We calculated the volume per atom and density of 16 crystals that contain gallium with PBEsol. The calculations used ABINIT. The table gives the results. The mean atomic mass is not a calculated result. It follows from the formula.

```
crystal	structure	volume per atom (Å³)	mean atomic mass (u)	density (g/cm³)
Ga2BP3	Cmc2_1	16.81	41	4.00
Al2GaSb2P	P3m1	25.86	66	4.26
MgScGaO4	Imma	11.14	29	4.32
Sc2AlGaO6	R3	10.15	28	4.63
Al5GaN6	P4/mmm	8.47	24	4.72
GaAlN2	P3m1	10.93	31	4.74
MgAl3GaCdO8	R3m	10.24	30	4.81
AlGa2As2N	Imm2	17.99	55	5.08
AlGa2N3	P6_3mc	11.08	35	5.21
Ga3Sb2As	P3m1	26.62	88	5.48
GaIn3Sb3P	Pmm2	30.62	101	5.49
GaIn2Sb2As	P3m1	30.49	103	5.61
GaInSb2	R3m	31.58	107	5.63
Ga2AsN	P3m1	16.63	57	5.70
GaAgSe2	I-42d	24.34	84	5.72
Y2ScGaN4	Cm	12.57	44	5.76
```

A trend links the two properties. When the volume per atom is larger, the mean atomic mass is usually higher as well. MgScGaO4 and GaAlN2 go against this trend. The volume per atom of MgScGaO4 is larger (11.14 Å³ against 10.93 Å³). Yet its mean atomic mass is lower: 29 u against 31 u. The mean volume per atom is 29.03 Å³ among the 5 crystals that contain antimony and 13.67 Å³ among the remaining ones.